For 8 crystals that contain phosphorus, the following table gives the band gaps as calculated with HSE06 in VASP. We use crystal structures that were relaxed beforehand with r2SCAN. We take the mean atomic mass directly from the formula rather than from the calculations.

```
crystal,structure,band gap (eV),mean atomic mass (u)
Al2In2BiP3,Amm2,0.70,73
Cs2AsPH4O8,Pm,6.33,31
Ga7Sb2P5,R3m,0.59,63
AlB3P4,P-43m,1.72,23
CdPbAsP,P-4,0.00,106
Cd2GeSnAsP3,Pc,0.00,73
Al6SbAs3P2,P3m1,1.13,48
In4As3P,Cm,0.63,89
```

In most cases, a crystal with a larger band gap has a lower mean atomic mass. An exception is Al2In2BiP3: its band gap of 0.70 eV is larger than that of Ga7Sb2P5 (0.59 eV), while its mean atomic mass of 73 u is higher than that of Ga7Sb2P5 (63 u).

Some of these crystals exist only on paper, and calculations of this kind do not show which of them can be made.